Table: density, band gap and volume per atom, crystals that contain germanium

Below are 11 crystals that contain germanium with their density, band gap and volume per atom. All values were calculated in the unnamed plane-wave code at the r2SCAN+rVV10 level.

\begin{tabular}{lrrr}
\hline
crystal & density (g/cm³) & band gap (eV) & volume per atom (Å³) \\
\hline
GeSn3C2 (P3m1) & 6.2 & 0.00 & 20.078 \\
SiGe (P3m1) & 3.9 & 0.62 & 21.227 \\
Sc2Ge2Se5 (P-3m1) & 5.0 & 0.94 & 23.334 \\
GePbSe2 (P2\_1/m) & 6.9 & 0.31 & 26.463 \\
CdGeSe2 (P-6m2) & 4.6 & 0.00 & 30.745 \\
ZrNiSi2Ge2 (C2) & 6.2 & 0.00 & 15.602 \\
Cr2SiGeS6 (R3) & 3.4 & 1.27 & 19.192 \\
GeSn2 (I-4m2) & 5.6 & 0.00 & 30.502 \\
ZnSiGe2O5 (P3m1) & 4.6 & 0.00 & 12.672 \\
HfGeO4 (P6\_3mc) & 3.5 & 5.06 & 25.097 \\
Sc2Ge2Se2S3 (P3m1) & 4.2 & 1.01 & 21.650 \\
\hline
\end{tabular}

In crystals whose density is higher, the band gap is mostly smaller. The trend fails for GePbSe2 and CdGeSe2. Although the density of GePbSe2 is higher (6.9 g/cm³, against 4.6 g/cm³), its band gap is larger, at 0.31 eV against 0.00 eV. The highest density in the table is that of GePbSe2 (6.9 g/cm³), the lowest that of Cr2SiGeS6 (3.4 g/cm³).